**Results for crystals that contain oxygen: band gap, minimum optical phonon frequency and elastic constant C12**

Calculated band gap, minimum optical phonon frequency and elastic constant C12 for 8 crystals that contain oxygen are tabulated here. Method: PBEsol, program: GPAW.

```
crystal    structure  band gap (eV)  min. optical phonon at Γ (cm⁻¹)  C12 (GPa)
Ag2O           Pn-3m          0.000                               43         87
CdO         P4_2/mnm          0.000                               30         81
BaCa3O         Pm-3m          0.000                             −175         28
TaPbNO2       P4/mmm          0.320                             −241        112
ScTaO4         I-4m2          2.675                              108        100
ScAl2InO6      P-3m1          2.930                              109        155
ScAl3O6           R3          5.154                              243        172
CaMgSi2O6        R-3          5.240                              158         91
```

The elastic constant C12 ranges from 28 GPa for BaCa3O to 172 GPa for ScAl3O6. In most cases a higher elastic constant C12 comes with a larger band gap. TaPbNO2 and CaMgSi2O6 run against this: TaPbNO2 has the higher elastic constant C12 (112 GPa against 91 GPa), yet its band gap is smaller, 0.320 eV against 5.240 eV. Averaged over the 3 crystals that contain scandium, the elastic constant C12 is 142 GPa, against 80 GPa for the remaining ones. Any frequency listed below zero is imaginary, which means this form of the structure is not stable.